The table below lists the defect formation energy and maximum shift of a host atom of 18 lithium interstitials, all of which I calculated with PET-MAD-S 1.6 in UPET.

```
crystal,crystal structure,defect,defect formation energy (eV),max. shift of a host atom (Å)
Ti3AlN4,P3m1,"Li interstitial, cell of 33 atoms",1.53,0.151
Si5C3,P3m1,"Li interstitial, cell of 33 atoms",1.16,0.307
TaSiC2,P6_3mc,"Li interstitial, cell of 33 atoms",0.77,0.085
GaCuO2,P6_3/mmc,"Li interstitial, cell of 33 atoms",0.11,0.268
Ga2PN,R3m,"Li interstitial, cell of 29 atoms",0.11,0.188
Si7Ge,R3m,"Li interstitial, cell of 33 atoms",-0.03,0.075
NbPS,Immm,"Li interstitial, cell of 31 atoms",-0.06,0.193
LiTiS2,P-3m1,"Li interstitial, cell of 37 atoms",-0.17,0.335
Ga3SbAsP,P3m1,"Li interstitial, cell of 25 atoms",-0.22,0.087
Ge7Pb,Pmm2,"Li interstitial, cell of 33 atoms",-0.34,0.081
MgSiAs2,I-42d,"Li interstitial, cell of 33 atoms",-0.43,0.214
Ga2SbAs,R3m,"Li interstitial, cell of 53 atoms",-0.47,0.115
AlGa2InP4,I-42m,"Li interstitial, cell of 33 atoms",-0.51,0.129
Si,C2/m,"Li interstitial, cell of 33 atoms",-0.59,0.053
Zn3P2,P4_2/nmc,"Li interstitial, cell of 41 atoms",-0.78,0.177
SnTe,rock salt,"Li interstitial, cell of 33 atoms",-0.85,0.252
ZnCuS2,P3m1,"Li interstitial, +2% biaxial strain in the (0001) plane, cell of 37 atoms",-2.19,0.133
LiPtF6,R-3,"Li interstitial, cell of 33 atoms",-5.93,0.170
```

Sorting the crystals by maximum shift of a host atom brings no clear order into their defect formation energy. I treat the defects as neutral and take their energies for atoms exchanged with the pure elements.